For each of 16 crystals with the Heusler structure that contain silver, the table gives the density, Poisson's ratio and elastic constant C11 as calculated with PBEsol in GPAW 26.7.0.

| crystal | density (g/cm³) | Poisson's ratio | C11 (GPa) |
|---|---|---|---|
| Li2AlAg | 4.1 | 0.316 | 53.30 |
| LaMg2Ag | 5.3 | 0.337 | 70.97 |
| Li2AgGe | 5.5 | 0.346 | 55.18 |
| Mg2CdAg | 5.9 | 0.334 | 71.27 |
| Li2InAg | 6.0 | 0.306 | 52.46 |
| Li2AgSn | 6.0 | 0.328 | 53.10 |
| LiAlAg2 | 6.8 | 0.312 | 108.80 |
| KAg2Sb | 6.9 | 0.393 | 61.05 |
| LiAg2Ge | 7.8 | 0.350 | 94.45 |
| LiGaAg2 | 7.9 | 0.335 | 100.83 |
| ScGaAg2 | 8.0 | 0.404 | 112.73 |
| AlCu2Ag | 8.0 | 0.416 | 138.89 |
| LiAg2Sn | 8.1 | 0.369 | 83.65 |
| LiInAg2 | 8.1 | 0.374 | 84.55 |
| Ni2AgGe | 9.7 | 0.472 | 182.54 |
| Zn2AgAu | 11.9 | 0.403 | 139.81 |

The table shows a broad positive relation between density and elastic constant C11: a higher density usually accompanies a higher elastic constant C11. An exception is LiAg2Sn: its density is higher than that of LiAlAg2 (8.1 g/cm³ against 6.8 g/cm³), yet its elastic constant C11 is lower (83.65 GPa against 108.80 GPa). Li2InAg and LaMg2Ag also depart from the tendency. Li2InAg has the higher density (6.0 g/cm³ against 5.3 g/cm³), but its elastic constant C11, 52.46 GPa, is lower than that of LaMg2Ag, 70.97 GPa.